Crystals of three elements: transverse speed of sound and bulk modulus

Listed here are 15 crystals of three elements with their transverse speed of sound and bulk modulus. I obtained every value from PET-OMAD-S calculations run in UPET.

\begin{tabular}{lrrr}
\hline
crystal & structure & transverse speed of sound (km/s) & bulk modulus (GPa) \\
\hline
ZrNbN2 & C2/m & 4.203 & 262.4 \\
HfTaN & P4/nmm & 2.210 & 180.1 \\
HfMoSi & P-62m & 2.968 & 178.9 \\
TiAlAu & half-Heusler & 2.817 & 133.6 \\
Ni4Si5Ge3 & P-43m & 2.588 & 129.4 \\
GeSn4C3 & Amm2 & 2.823 & 97.0 \\
BaAl2Ga2 & Fmmm & 2.273 & 49.3 \\
Pb2TeS & P4/mmm & 1.693 & 47.2 \\
TlAgTe & Pnma & 1.053 & 42.8 \\
InMo3Te3 & P6\_3/m & 1.760 & 37.3 \\
GaInS2 & Pmn2\_1 & 2.160 & 31.9 \\
RbK3Cl4 & Pm-3m & 2.041 & 17.8 \\
CsKS2 & P-62m & 1.797 & 17.8 \\
Rb3KBr4 & Pm-3m & 1.480 & 14.3 \\
HfSnSe4 & I-4 & 1.141 & 12.6 \\
\hline
\end{tabular}

Where the bulk modulus is higher, the transverse speed of sound tends to be higher too. The tendency does not hold for HfTaN and GeSn4C3. Although HfTaN has the higher bulk modulus, 180.1 GPa compared with 97.0 GPa, its transverse speed of sound of 2.210 km/s is lower than the 2.823 km/s of GeSn4C3. There is a further exception in my results. For TlAgTe I obtain a bulk modulus of 42.8 GPa and a transverse speed of sound of 1.053 km/s, whereas for RbK3Cl4 the values are 17.8 GPa and 2.041 km/s. So TlAgTe has the higher bulk modulus, yet its transverse speed of sound is lower than that of RbK3Cl4. ZrNbN2 has the highest bulk modulus in the table, at 262.4 GPa, and HfSnSe4 the lowest, at 12.6 GPa.